The table lists the defect formation energy, outward shift of the neighbours, maximum shift of a host atom and maximum gap near the Fermi level of 6 point defects in crystals that contain selenium, all calculated with PBE in GPAW.

| crystal | crystal structure | defect | defect formation energy (eV) | mean outward shift of neighbours (Å) | max. shift of a host atom (Å) | max. gap near the Fermi level (eV) |
|---|---|---|---|---|---|---|
| Zn2TeSe | P3m1 | Te vacancy (site 2 of 2), cell of 31 atoms | 2.8 | -0.09 | 1.2 | 0.8 |
| PtSe2 | – | Se-on-Pt antisite, sheet, cell of 36 atoms | 0.6 | 0.14 | 0.1 | 0.9 |
| Ga2SeS | – | S-on-Se antisite, sheet, cell of 48 atoms | -0.1 | 0.01 | 0.1 | 1.8 |
| Sn2Pb3SeS4 | Cm | Pb vacancy (site 2 of 3), cell of 29 atoms | 1.5 | 0.17 | 0.3 | 0.4 |
| Hf3Se2S4 | – | Se-on-S antisite (site 2 of 4), sheet, cell of 27 atoms | 0.4 | 0.01 | 0.0 | 0.9 |
| Pb2SeS | R-3m | Se-on-Pb antisite, cell of 28 atoms | 2.2 | 0.06 | 0.2 | 0.5 |

The S-on-Se antisite in Ga2SeS has the largest maximum gap near the Fermi level in the table, 1.8 eV, and the Pb vacancy in Sn2Pb3SeS4 has the smallest maximum gap near the Fermi level, 0.4 eV. On the whole, the crystals with the larger maximum gap near the Fermi level have the lower defect formation energy. Compare the Te vacancy in Zn2TeSe and the Pb vacancy in Sn2Pb3SeS4. The maximum gap near the Fermi level of the Te vacancy in Zn2TeSe is larger, 0.8 eV against 0.4 eV, but its defect formation energy is higher: 2.8 eV against 1.5 eV. All defects here carry no charge. We compute their energies for atoms exchanged with the pure elements.